For 11 crystals that contain tellurium, the maximum zone-centre phonon frequencies without LO shift were calculated with PBEsol, using the unnamed code, and are collected in the table that follows. The mean atomic mass in the table is not a result of the calculations. It follows directly from the chemical formula.

\begin{tabular}{lrrr}
\hline
crystal & structure & mean atomic mass (u) & max. phonon at Γ, no LO shift (cm⁻¹) \\
\hline
Zn3BeTe4 & P-43m & 89 & 427 \\
MgTe & zinc blende & 76 & 238 \\
Sc2GeTe4 & I-4m2 & 96 & 218 \\
PdTe & NiAs type & 117 & 185 \\
ZnTe & wurtzite & 96 & 183 \\
ZnTe & zinc blende & 96 & 181 \\
HgTe & P3\_221 & 164 & 165 \\
KLuTe2 & R-3m & 117 & 147 \\
KDyTe2 & R-3m & 114 & 137 \\
HgTe & zinc blende & 164 & 109 \\
GeBi2Te4 & I-4m2 & 143 & 106 \\
\hline
\end{tabular}

Of the crystals in the table, Zn3BeTe4 has the highest maximum zone-centre phonon frequency without LO shift, at 427 cm⁻¹, and GeBi2Te4 the lowest, at 106 cm⁻¹. The maximum zone-centre phonon frequency without LO shift and the mean atomic mass tend to move in opposite directions: where the maximum zone-centre phonon frequency without LO shift is higher, the mean atomic mass is mostly lower. The tendency does not hold in every case. Compare PdTe and ZnTe (zinc blende): the former has the higher maximum zone-centre phonon frequency without LO shift (185 cm⁻¹ against 181 cm⁻¹), but its mean atomic mass is higher (117 u against 96 u). The 3 crystals that contain zinc have a mean maximum zone-centre phonon frequency without LO shift of 264 cm⁻¹, the others one of 163 cm⁻¹.